**A table of mean nearest-neighbour distance and surface energy for films with (11-20) faces**

This table lists the mean nearest-neighbour distance and surface energy of 14 films with (11-20) faces. All values were calculated with PET-OMAD-S in UPET.

| crystal | crystal structure | film | mean nearest-neighbour distance (Å) | surface energy (J/m²) |
|---|---|---|---|---|
| Re3N(11-20) | P-6m2 | 8.4 Å | 2.21 | 3.70 |
| TaNbCN(11-20) | R3m | 7.8 Å | 2.11 | 2.99 |
| VGaC2(11-20) | P6_3mc | 8.2 Å | 1.88 | 1.97 |
| HfNb2(11-20) | P-3m1 | 4.7 Å | 2.66 | 1.87 |
| HfNiSi4(11-20) | R-3m | 3.7 Å | 2.32 | 1.63 |
| SnGeSiC(11-20) | R3m | 7.5 Å | 2.05 | 1.19 |
| MgCu3(11-20) | R-3m | 8.1 Å | 2.47 | 1.11 |
| Al(11-20) | hcp | 15.8 Å | 2.77 | 1.09 |
| Al5SbAs4(11-20) | R3m | 8.2 Å | 2.46 | 0.69 |
| AlInP2(11-20) | P3m1 | 4.0 Å | 2.36 | 0.67 |
| AlGaInAs3(11-20) | P3m1 | 8.2 Å | 2.47 | 0.60 |
| Ga2PN(11-20) | P3m1 | 3.6 Å | 1.94 | 0.41 |
| Zn2SeS(11-20) | P3m1 | 3.9 Å | 2.28 | 0.34 |
| LiGaSe2(11-20) | R3m | 6.1 Å | 2.35 | 0.31 |

Start with the extremes. Al(11-20) has the largest mean nearest-neighbour distance in the table, at 2.77 Å. VGaC2(11-20) has the smallest, at 1.88 Å. Look at the mean nearest-neighbour distance and surface energy columns side by side. No clear trend appears in this set.